Computed ionisation energy and minimum direct gap for films that contain indium

Here you'll find 16 films that contain indium. For each, the ionisation energy and minimum direct gap were calculated with PBE in VASP 6.6.1. The crystal structures were relaxed with PBEsol before these calculations.

```
crystal         crystal structure                     film  ionisation energy (eV)  minimum direct gap (eV)
AlInO3(100)                  C2/m                   12.6 Å                   6.650                    2.651
In2O3(0001)                  R-3c                   14.5 Å                   6.328                    1.305
AlInSe3(11-20)                R3c                   13.3 Å                   5.894                    0.892
Al5InP6(010)                   Cm                   11.7 Å                   5.664                    1.647
AlInP2(11-20)                 R3m                    8.0 Å                   5.533                    1.768
InTlS2(11-20)                R-3m                    7.7 Å                   5.483                    1.052
InCuSeS(11-20)               P3m1                    4.0 Å                   5.051                    1.082
In3As2P(100)                 Imm2                    8.5 Å                   4.986                    1.022
GaInAs2(11-20)               P3m1                   10.3 Å                   4.973                    0.960
InTe(010)                    C2/m                    8.9 Å                   4.950                    0.703
InAs(110)             zinc blende                    6.5 Å                   4.868                    0.880
AlIn2SbP2(010)               Imm2                    8.5 Å                   4.620                    0.719
InSb(110)             zinc blende                   13.8 Å                   4.490                    0.544
Al2GaInN4(100)                I-4                    4.6 Å                   4.300                    0.912
Sc4InN5(110)                 C2/m                   12.1 Å                   3.899                    0.912
ScIn3N4(10-10)                  –  12 Å, Sc at the surface                   3.596                    0.725
```

Among these, AlInO3(100) has the largest minimum direct gap (2.651 eV) and InSb(110) has the smallest minimum direct gap (0.544 eV). There is a general tendency here: the ionisation energy is mostly higher where the minimum direct gap is larger.

Sc4InN5(110) doesn't follow this tendency: its minimum direct gap is larger than that of InTe(010) (0.912 eV against 0.703 eV), yet its ionisation energy is lower (3.899 eV against 4.950 eV). A further case is InCuSeS(11-20) compared with AlInSe3(11-20). With 1.082 eV against 0.892 eV, the minimum direct gap of InCuSeS(11-20) is larger, yet its ionisation energy is lower: 5.051 eV for InCuSeS(11-20) and 5.894 eV for AlInSe3(11-20). The 6 crystals that contain aluminium have a mean minimum direct gap of 1.431 eV, the others one of 0.918 eV.